Density of states near the Fermi level and mean nearest-neighbour distance for a set of films with (111) faces

Below are the density of states near the Fermi level and mean nearest-neighbour distance of 14 films with (111) faces. All values were calculated with PBEsol, using GPAW.

```
crystal        crystal structure                     film  DOS within 0.2 eV of the Fermi level (states/eV per atom)  mean nearest-neighbour distance (Å)
Au(111)                      fcc                    9.5 Å                                                       0.31                                2.895
Sn(111)                      fcc                   13.7 Å                                                       0.52                                3.223
Ta(111)                      bcc                    8.5 Å                                                       1.25                                2.692
Pd(111)                      fcc                    8.9 Å                                                       2.22                                2.737
Rb2SbCl6(111)              Fm-3m                   17.5 Å                                                       0.36                                2.727
Cu3Au2(111)                    –  10 Å, Au at the surface                                                       0.29                                2.514
Nb(111)                      bcc                    9.4 Å                                                       1.37                                2.678
Al2Au(111)          antifluorite                   13.9 Å                                                       0.44                                2.578
NbCo3(111)            Cu3Au type                   12.4 Å                                                       1.38                                2.494
Pt(111)                      fcc                    9.0 Å                                                       1.84                                2.761
Mo(111)                      bcc                    6.3 Å                                                       1.06                                2.594
LiZn(111)                  Fd-3m                   14.0 Å                                                       0.40                                2.570
In2Au(111)                     –  11 Å, In at the surface                                                       0.43                                2.825
Ru(111)                      fcc                   10.9 Å                                                       1.24                                2.600
```

The mean nearest-neighbour distance ranges from 2.494 Å for NbCo3(111) to 3.223 Å for Sn(111). In this table, the mean nearest-neighbour distance and the density of states near the Fermi level show no clear relation. With mean nearest-neighbour distance values of 2.737 Å and 2.727 Å, Pd(111) and Rb2SbCl6(111) are nearly alike in this respect, yet their density of states near the Fermi level is 2.22 states/eV per atom and 0.36 states/eV per atom, respectively.